### Calculated density and mean nearest-neighbour distance of crystals of space group P-1 that contain sulfur

I have now computed density and mean nearest-neighbour distance for 7 crystals of space group P-1 that contain sulfur with PBE+D3(BJ), running the unnamed code, and the results are collected in the following table. Unlike the other columns, the mean atomic mass needs no calculation beyond the formula.

| crystal | mean atomic mass (u) | density (g/cm³) | mean nearest-neighbour distance (Å) |
|---|---|---|---|
| CuC2S2N2 | 25.67 | 2.51 | 1.41 |
| NbSeS | 67.98 | 5.70 | 2.51 |
| ZrPtS4 | 69.09 | 5.62 | 2.43 |
| Sn3Se2S4 | 71.37 | 5.02 | 2.61 |
| ZrHf2PtS8 | 74.98 | 5.99 | 2.48 |
| Sb2As2Te3SeS2 | 91.93 | 5.81 | 2.64 |
| Sb4As4Te6Se5S | 98.96 | 6.15 | 2.75 |

As far as I can see, the mean atomic mass tends to follow the mean nearest-neighbour distance: where the mean nearest-neighbour distance is larger, the mean atomic mass is usually higher too. The trend fails for NbSeS and ZrPtS4. NbSeS leads in mean nearest-neighbour distance, 2.51 Å to 2.43 Å, and yet its mean atomic mass of 67.98 u is lower than the 69.09 u of ZrPtS4. I find the largest mean nearest-neighbour distance for Sb4As4Te6Se5S, at 2.75 Å, and the smallest mean nearest-neighbour distance for CuC2S2N2, at 1.41 Å.